We calculate the volume per atom and effective electron mass of 8 crystals that contain lithium with LDA, using SIESTA, and collect the results below.

```
crystal	structure	volume per atom (Å³)	electron mass (mₑ)
Li2H2SO	Pm	10.08	0.460
Li4I3Cl	P3m1	26.78	0.361
LiF	rock salt	7.56	0.814
LiAl2AgTe4	I-4	29.00	0.181
Li2Ga2TeS3	C2	21.28	0.318
Li2O	Pn-3m	11.74	0.538
Li2CdSiO4	Pmn2_1	10.54	0.413
BaLiH3	cubic perovskite	12.01	0.362
```

Crystals with a larger volume per atom mostly have a smaller effective electron mass. Compare Li4I3Cl and Li2Ga2TeS3. The volume per atom of Li4I3Cl is larger, 26.78 Å³ against 21.28 Å³, yet its effective electron mass of 0.361 mₑ is larger than the 0.318 mₑ of Li2Ga2TeS3.

With LDA, volumes usually run slightly below measured values, so densities run slightly high.